For 12 crystals that contain tungsten, we calculated the density, density of states near the Fermi level and volume per atom with vdW-DF-cx, using SIESTA, and collect the results here. The mean atomic mass column is taken from the formulas rather than computed.

| crystal | structure | density (g/cm³) | DOS within 0.2 eV of the Fermi level (states/eV per atom) | volume per atom (Å³) | mean atomic mass (u) |
|---|---|---|---|---|---|
| Rb2WCl6 | Fm-3m | 3.981 | 1.18 | 26.3 | 63.1 |
| WSnS4 | Cm | 5.838 | 0.36 | 20.4 | 71.8 |
| NbWSe2S2 | P-6m2 | 7.001 | 0.48 | 19.7 | 83.1 |
| NbW | Cmme | 13.817 | 0.63 | 16.6 | 138.4 |
| NbW | Cmmm | 13.863 | 0.60 | 16.6 | 138.4 |
| TaW2Mo | P4/mmm | 16.584 | 0.38 | 16.1 | 161.1 |
| WMo | Cmme | 14.790 | 0.55 | 15.7 | 139.9 |
| TaRhWMo | F-43m | 14.903 | 1.24 | 15.7 | 140.9 |
| TaVWP3 | Cm | 9.678 | 0.43 | 14.5 | 84.8 |
| WMoO6 | P4/mmm | 5.615 | 0.11 | 13.9 | 47.0 |
| ZrWO4 | P4/mmm | 9.011 | 0.60 | 10.4 | 56.5 |
| WMoN2 | Pmm2 | 12.602 | 0.52 | 10.1 | 77.0 |

In this set, the density of states near the Fermi level is highest for TaRhWMo (1.24 states/eV per atom) and lowest for WMoO6 (0.11 states/eV per atom). No clear link between mean atomic mass and density of states near the Fermi level appears in these data. For WMo and TaRhWMo, the mean atomic mass barely differs (139.9 u, 140.9 u), while the density of states near the Fermi level does (0.55 states/eV per atom, 1.24 states/eV per atom).